**Calculated minimum direct gaps of crystals of space group R3m**

Using LDA in Elk, I worked out the minimum direct gaps for 9 crystals of space group R3m, and these calculated values make up the table below. The crystal structures had already been relaxed with rev-vdW-DF2 before these calculations were done. The mean atomic mass was not calculated but simply worked out from each formula.

| crystal | mean atomic mass (u) | minimum direct gap (eV) |
|---|---|---|
| BN | 12.41 | 4.527 |
| Zn3GeO4 | 41.60 | 0.755 |
| GeS | 52.34 | 0.444 |
| ScInAsCl | 67.54 | 1.480 |
| WS2 | 82.65 | 1.862 |
| AgBiHN | 82.97 | 1.104 |
| WSeS | 98.29 | 1.727 |
| GeTe | 100.11 | 0.718 |
| WSe2 | 113.93 | 1.601 |

No clear trend links the minimum direct gap to the mean atomic mass in this set of results. Of the crystals in the table, BN has the largest minimum direct gap (4.527 eV) and GeS has the smallest minimum direct gap (0.444 eV). Averaged over the 3 crystals that contain germanium, the minimum direct gap is 0.639 eV, compared with 2.050 eV for the rest.